## The density and lattice parameter a of crystals with the Heusler structure

Using VASP and PBEsol, we calculated the density and lattice parameter a for 8 crystals with the Heusler structure, and the table shows the results. The average atomic mass comes from the chemical formula rather than from the calculations.

| crystal | density (g/cm³) | mean atomic mass (u) | a (Å) |
|---|---|---|---|
| Ta2RuRe | 17.15 | 162.3 | 6.31 |
| TaWMo2 | 14.54 | 139.2 | 6.34 |
| TaV2W | 13.16 | 116.7 | 6.18 |
| Zn2CuAu | 11.63 | 97.8 | 6.07 |
| MgZnPd2 | 8.67 | 75.6 | 6.14 |
| LiAg2As | 7.62 | 74.4 | 6.38 |
| VAlCo2 | 7.08 | 48.9 | 5.68 |
| NaLi2Sb | 3.39 | 39.7 | 6.77 |

Here density and mean atomic mass line up perfectly. Rank the crystals by one, and you get the same ranking by the other. The 3 crystals that contain tantalum have a mean density of 14.95 g/cm³, compared with 7.68 g/cm³ for the rest. Ta2RuRe has the highest density in the table, at 17.15 g/cm³, and NaLi2Sb the lowest, at 3.39 g/cm³.